The following table gathers calculated values of the mean nearest-neighbour distance, density of states near the Fermi level and density for 7 crystals of space group C2/m. All of them come from PBE calculations carried out in SIESTA 5.4.2.

| crystal | mean nearest-neighbour distance (Å) | DOS within 0.2 eV of the Fermi level (states/eV per atom) | density (g/cm³) |
|---|---|---|---|
| Al5Cu4Ag | 2.5162 | 0.22 | 5.5 |
| Ca6GaAu | 3.1408 | 0.96 | 3.2 |
| Hf4TiN5 | 2.2212 | 0.37 | 12.1 |
| Ca6AlAu | 3.1600 | 0.97 | 2.9 |
| AlAuS2 | 2.4705 | 0.10 | 6.5 |
| Al4Ir3 | 2.5376 | 0.44 | 9.3 |
| Ca6InAu | 3.1791 | 0.96 | 3.4 |

In this set, no crystal exceeds Ca6AlAu in density of states near the Fermi level (0.97 states/eV per atom), and none falls below AlAuS2 (0.10 states/eV per atom). As a rule, crystals with a larger mean nearest-neighbour distance also tend to have a higher density of states near the Fermi level, though the tendency is not strict. The tendency breaks down for Al5Cu4Ag and Hf4TiN5: Al5Cu4Ag has the larger mean nearest-neighbour distance of the two (2.5162 Å against 2.2212 Å), yet its density of states near the Fermi level (0.22 states/eV per atom) is lower than that of Hf4TiN5 (0.37 states/eV per atom).